# The density of states near the Fermi level and defect formation energy of point defects in crystals that contain yttrium

For 11 point defects in crystals that contain yttrium, the table gives the density of states near the Fermi level and defect formation energy. The values come from calculations with PBEsol, carried out in GPAW 26.7.0.

| crystal | crystal structure | defect | DOS within 0.4 eV of the Fermi level (states/eV per atom) | defect formation energy (eV) |
|---|---|---|---|---|
| Y | hcp | C interstitial, cell of 37 atoms | 1.61 | -0.540 |
| YMg2 | P6_3/mmc | Mg-on-Y antisite, cell of 36 atoms | 1.01 | 0.267 |
| NaYPd10 | P6/mmm | Pd vacancy (12-fold site), cell of 35 atoms | 0.83 | 1.063 |
| YRh2 | cubic Laves | B interstitial, cell of 25 atoms | 0.71 | 1.429 |
| Y5Ge3 | P6_3/mcm | Xe interstitial, cell of 33 atoms | 0.69 | 3.394 |
| YAu | CsCl type | Au-on-Y antisite, cell of 32 atoms | 0.65 | -0.939 |
| YSe | I4/mmm | Se vacancy, −2% biaxial strain in the (001) plane, cell of 31 atoms | 0.49 | -0.088 |
| YAl2 | cubic Laves | B interstitial, cell of 25 atoms | 0.42 | 1.827 |
| YNbSi4 | Amm2 | Y vacancy, cell of 29 atoms | 0.32 | 4.030 |
| YAs | rock salt | Y vacancy, cell of 31 atoms | 0.28 | 6.398 |
| YCI | – | Y vacancy, sheet, cell of 23 atoms | 0.23 | 4.566 |

Crystals with a higher defect formation energy tend to have a lower density of states near the Fermi level. Compare the Mg-on-Y antisite in YMg2 with the Au-on-Y antisite in YAu. The defect formation energy is 0.267 eV for the Mg-on-Y antisite in YMg2 and -0.939 eV for the Au-on-Y antisite in YAu. The density of states near the Fermi level, however, is 1.01 states/eV per atom for the Mg-on-Y antisite in YMg2 and 0.65 states/eV per atom for the Au-on-Y antisite in YAu, so it is higher for the Mg-on-Y antisite in YMg2. Among these crystals, the C interstitial in Y reaches the highest density of states near the Fermi level. The crystal with the lowest density of states near the Fermi level is the Y vacancy in YCI. Only neutral defects are treated. The pure elements serve as the source and sink for the atoms exchanged.